# Band gap, volume per atom and density for a set of crystals of space group I4_1/a

The table below lists the band gap, volume per atom and density of 8 crystals of space group I4_1/a, calculated with PBEsol in the unnamed code.

```
crystal  band gap (eV)  volume per atom (Å³)  density (g/cm³)
LaVO4             3.09                13.184            5.329
YVO4              2.77                11.620            4.855
LaNbS4            1.21                24.024            4.148
ZnAg2O4           0.84                11.426            7.165
CaWS4             0.79                23.324            4.179
ZnCu2O4           0.00                10.179            5.977
Cu2PdO4           0.00                10.252            6.884
Cu2PtO4           0.00                10.648            8.604
```

On the whole, the density is lower where the volume per atom is larger. The tendency does not hold for ZnAg2O4 and ZnCu2O4. The volume per atom is 11.426 Å³ for ZnAg2O4 and 10.179 Å³ for ZnCu2O4, but the density of ZnAg2O4, 7.165 g/cm³, is higher than the 5.977 g/cm³ of ZnCu2O4. Despite occupying more volume per atom, ZnAg2O4 is denser than ZnCu2O4. Density being the ratio of mean atomic mass to volume per atom, the explanation lies in the masses: the atoms of ZnAg2O4 average 49.3 u, while those of ZnCu2O4 average 36.6 u. Of the crystals in the table, LaNbS4 has the largest volume per atom (24.024 Å³) and ZnCu2O4 the smallest (10.179 Å³). Separating the 3 crystals that contain copper from the remainder gives mean values of the volume per atom of 10.360 Å³ and 16.716 Å³, respectively. With values of 11.620 Å³ and 11.426 Å³, YVO4 and ZnAg2O4 are nearly alike in volume per atom, whereas their density of 4.855 g/cm³ and 7.165 g/cm³ sets them clearly apart.